The table below gives the minimum direct gaps of 6 crystals that contain sulfur, calculated with r2SCAN+D3(BJ) in GPAW. Note on method: the structures were relaxed with HSE06 ahead of, and independently of, the calculations reported here. The mean atomic mass is not a calculated result but follows directly from the chemical formula.

```
crystal    structure  minimum direct gap (eV)  mean atomic mass (u)
MgS         P4_2/mnm                      4.1                    28
ZnS         P4_2/mnm                      2.8                    49
Cu2ZnSnS4      I-42m                      0.4                    55
BeS         P4_2/mnm                      4.4                    21
Cu2HgSiS4      I-42m                      0.8                    61
CdS         P4_2/mnm                      1.7                    72
```

On balance, a larger minimum direct gap goes with a lower mean atomic mass in this set. An exception is CdS compared with Cu2ZnSnS4: although the minimum direct gap of CdS is larger (1.7 eV against 0.4 eV), its mean atomic mass is higher (72 u against 55 u). The largest minimum direct gap in the table belongs to BeS (4.4 eV). The smallest minimum direct gap belongs to Cu2ZnSnS4 (0.4 eV).